This table brings together the volume per atom and density of 9 crystals of space group P-6m2. The numbers come from calculations with r2SCAN in VASP. The column with the mean atomic mass needs no calculation, since it follows from the chemical formula.

```json
[
  {"crystal": "Ti6AlSn", "mean atomic mass (u)": 54.1, "volume per atom (Å³)": 17.26, "density (g/cm³)": 5.205},
  {"crystal": "ZrIn2S2N2", "mean atomic mass (u)": 59.0, "volume per atom (Å³)": 17.86, "density (g/cm³)": 5.485},
  {"crystal": "V4AsC2Cl", "mean atomic mass (u)": 42.3, "volume per atom (Å³)": 12.08, "density (g/cm³)": 5.809},
  {"crystal": "LiNi6P4", "mean atomic mass (u)": 43.9, "volume per atom (Å³)": 11.53, "density (g/cm³)": 6.324},
  {"crystal": "HgCdTe2", "mean atomic mass (u)": 142.1, "volume per atom (Å³)": 35.28, "density (g/cm³)": 6.686},
  {"crystal": "Zr5MoN6", "mean atomic mass (u)": 53.0, "volume per atom (Å³)": 11.70, "density (g/cm³)": 7.524},
  {"crystal": "AlCu12Sn3", "mean atomic mass (u)": 71.6, "volume per atom (Å³)": 13.58, "density (g/cm³)": 8.756},
  {"crystal": "TiTa", "mean atomic mass (u)": 114.4, "volume per atom (Å³)": 17.91, "density (g/cm³)": 10.609},
  {"crystal": "Ru9Mo", "mean atomic mass (u)": 100.6, "volume per atom (Å³)": 13.76, "density (g/cm³)": 12.138}
]
```

At the top of the range, the volume per atom of HgCdTe2 is largest, at 35.28 Å³. At the bottom sits LiNi6P4, with 11.53 Å³. There is a general tendency for a larger volume per atom to come with a higher mean atomic mass, with some exceptions. Not every crystal fits, though. AlCu12Sn3 has a mean atomic mass of 71.6 u against 54.1 u for Ti6AlSn, but its volume per atom, at 13.58 Å³, is smaller than the 17.26 Å³ of Ti6AlSn.